Results for crystals of space group P2/m: band gap and effective electron mass

For each of 12 crystals of space group P2/m, the table gives the band gap and effective electron mass as calculated with LDA in SIESTA 5.4.2. The crystal structures used here had been relaxed beforehand with PBEsol.

\begin{tabular}{lrr}
\hline
crystal & band gap (eV) & electron mass (mₑ) \\
\hline
Si3GeO8 & 3.64 & 0.5 \\
Si2GeSnO8 & 2.22 & 0.3 \\
ScAl5In2N8 & 2.05 & 0.5 \\
Mg6SO5 & 1.76 & 0.3 \\
HfGeSn2O8 & 1.26 & 0.2 \\
YAl2InN4 & 1.25 & 0.3 \\
HfGe2SnO8 & 1.12 & 0.2 \\
Sc2AlInN4 & 0.83 & 0.4 \\
ScIn3Cu4O8 & 0.68 & 0.5 \\
YAl2GaN4 & 0.63 & 0.3 \\
AlIn3Cu4O8 & 0.59 & 0.5 \\
GaIn3Cu4O8 & 0.42 & 0.4 \\
\hline
\end{tabular}

The band gap does not follow the effective electron mass in any clear way here.